We used GPAW with PBE0@PBE to calculate the band gaps of 12 crystals of space group P4/mmm. The table shows what came out. The structures we used were relaxed beforehand with a different method, PBEsol. We did not need any calculation for the mean atomic mass, because it comes straight from the formula.

```
crystal,mean atomic mass (u),band gap (eV)
SrCaF4,33.9,9.950
Li2IBr,55.2,6.260
BaSrHf2O6,67.8,6.161
BaCaZr2O6,45.6,5.850
BaSrZr2O6,50.3,5.837
SrHf2PbO6,74.8,5.332
Ca2SO,32.1,4.604
BaSrO2,64.2,4.447
ZrAl2PbO6,44.8,3.962
Sr2NbAlO6,39.1,3.167
Ba2TeS,108.6,3.045
LiMg14SbO16,22.7,2.941
```

Looking at the band gap, the two ends are SrCaF4 (9.950 eV) and LiMg14SbO16 (2.941 eV). In this table we could not see any clear relation between the mean atomic mass and the band gap. On average, the band gap is 6.801 eV for the 3 crystals that contain calcium and 4.572 eV for the rest.

It is worth remembering that some of these crystals exist only on paper, and calculations of this kind do not show which ones can be made.